### Table of volume per atom, formation energy and maximum atomic spin moment for crystals that contain indium

This table contains calculated volume per atom, formation energy and maximum atomic spin moment for 7 crystals that contain indium. Method: PBE. Program: VASP. As a rule, volumes calculated with PBE are slightly larger than measured, which makes the densities slightly too low.

| crystal | structure | volume per atom (Å³) | formation energy (eV/atom) | max. spin moment of an atom (μB) |
|---|---|---|---|---|
| In3Co2Ni | P-3m1 | 15.5 | 0.066 | 0.85 |
| CaIn4Cd2Ni7 | Ibam | 16.8 | -0.165 | 0.00 |
| InCo4Pb4 | Fmmm | 19.2 | 0.278 | 0.55 |
| V3In9Si | P6_3/mmc | 20.9 | 0.066 | 0.00 |
| Lu4Ga6In6Fe | Im-3m | 20.9 | -0.333 | 1.47 |
| SrIn3Ni2 | P6/mmm | 21.2 | -0.234 | 0.00 |
| Y10In3Ni | P6_3/mmc | 28.7 | -0.341 | 0.00 |

Across the table, the formation energy ranges from -0.341 eV/atom for Y10In3Ni to 0.278 eV/atom for InCo4Pb4. The table shows a tendency for the volume per atom to be smaller in crystals whose formation energy is higher. The tendency does not hold in every case. Compare InCo4Pb4 and In3Co2Ni: the former has the higher formation energy (0.278 eV/atom against 0.066 eV/atom), but its volume per atom is larger (19.2 Å³ against 15.5 Å³).